For 10 crystals that contain platinum, the mean nearest-neighbour distance and density were calculated with PET-OMat-S, using UPET. The values are collected below. The mean atomic mass needs no calculation of the crystal. It is fixed by the chemical formula.

| crystal | structure | mean nearest-neighbour distance (Å) | mean atomic mass (u) | density (g/cm³) |
|---|---|---|---|---|
| PtRu3Si3Ge | Pm | 2.445 | 82 | 9.492 |
| Fe9CoPdPt | Pm | 2.495 | 72 | 9.504 |
| PtMoSi | half-Heusler | 2.568 | 106 | 10.156 |
| Mn3Co3Pt2 | P-4m2 | 2.594 | 91 | 12.007 |
| CePt | CsCl type | 3.095 | 168 | 12.200 |
| FeNi2Pt | P4/mmm | 2.597 | 92 | 12.324 |
| Lu3CoPt2Bi3 | Imm2 | 2.786 | 178 | 12.504 |
| Co3Pt | Cu3Au type | 2.582 | 93 | 12.684 |
| FeNi4Pt2 | R-3m | 2.528 | 97 | 12.997 |
| NbPt | Pmma | 2.817 | 144 | 14.422 |

The mean nearest-neighbour distance is largest for CePt (3.095 Å) and smallest for PtRu3Si3Ge (2.445 Å). Sorting by mean nearest-neighbour distance roughly sorts by mean atomic mass as well, in the same direction.

Mn3Co3Pt2 and FeNi4Pt2 go the other way. Although the mean nearest-neighbour distance of Mn3Co3Pt2 is larger (2.594 Å versus 2.528 Å), its mean atomic mass of 91 u is lower than the 97 u found for FeNi4Pt2. FeNi2Pt and PtMoSi also go against the trend. FeNi2Pt has the larger mean nearest-neighbour distance (2.597 Å against 2.568 Å), yet its mean atomic mass is lower (92 u against 106 u).